## Band gap and effective electron mass of crystals that contain sodium

This table gives band gap and effective electron mass for 9 crystals that contain sodium. They were computed in VASP at the PBE level. The crystal structures were relaxed beforehand with PBEsol.

<table>
<tr><th>crystal</th><th>band gap (eV)</th><th>electron mass (mₑ)</th></tr>
<tr><td>Na2TiO3 (C2/c)</td><td>3.37</td><td>2.696</td></tr>
<tr><td>Na2TeO3 (Pma2)</td><td>2.53</td><td>0.975</td></tr>
<tr><td>KNaNb2O6 (R3)</td><td>2.25</td><td>0.692</td></tr>
<tr><td>K2Na3F5 (I4/mmm)</td><td>5.94</td><td>0.584</td></tr>
<tr><td>NaHO (Pbcm)</td><td>3.47</td><td>0.435</td></tr>
<tr><td>NaLiCl2 (P4/mmm)</td><td>5.65</td><td>0.433</td></tr>
<tr><td>Na4PbO4 (P-1)</td><td>1.41</td><td>0.381</td></tr>
<tr><td>K2Na3Br5 (I4/mmm)</td><td>4.14</td><td>0.351</td></tr>
<tr><td>NaAgCl2 (Amm2)</td><td>1.69</td><td>0.317</td></tr>
</table>

The band gap is largest for K2Na3F5 (5.94 eV) and smallest for Na4PbO4 (1.41 eV). No clear connection between the effective electron mass and the band gap appears in these data. Averaged over the 5 crystals that contain oxygen, the band gap is 2.61 eV. For the rest it is 4.36 eV.